We calculated the maximum zone-centre phonon frequency without LO shift and band gap of 11 crystals of two elements with r2SCAN+D4, using VASP 6.6.1. The results are listed below.

| crystal | max. phonon at Γ, no LO shift (cm⁻¹) | band gap (eV) |
|---|---|---|
| MgAu (CsCl type) | 206.78 | 0.000 |
| MgAg (CsCl type) | 211.72 | 0.000 |
| AuSb2 (fluorite) | 99.48 | 0.000 |
| SrMg (CsCl type) | 173.21 | 0.000 |
| InAs (wurtzite) | 215.07 | 0.188 |
| InP (wurtzite) | 336.41 | 1.168 |
| AlSb (wurtzite) | 328.99 | 1.410 |
| AlAs (zinc blende) | 363.19 | 1.790 |
| GaN (zinc blende) | 558.64 | 2.192 |
| ZnS (zinc blende) | 276.27 | 2.765 |
| MgCl2 (R-3m) | 354.24 | 6.474 |

There is a tendency for the maximum zone-centre phonon frequency without LO shift to be higher when the band gap is larger. ZnS and InP run counter to this tendency. The band gap of ZnS (2.765 eV) exceeds that of InP (1.168 eV), whereas the maximum zone-centre phonon frequency without LO shift of ZnS (276.27 cm⁻¹) is lower than that of InP (336.41 cm⁻¹). The maximum zone-centre phonon frequency without LO shift ranges from 99.48 cm⁻¹ for AuSb2 to 558.64 cm⁻¹ for GaN.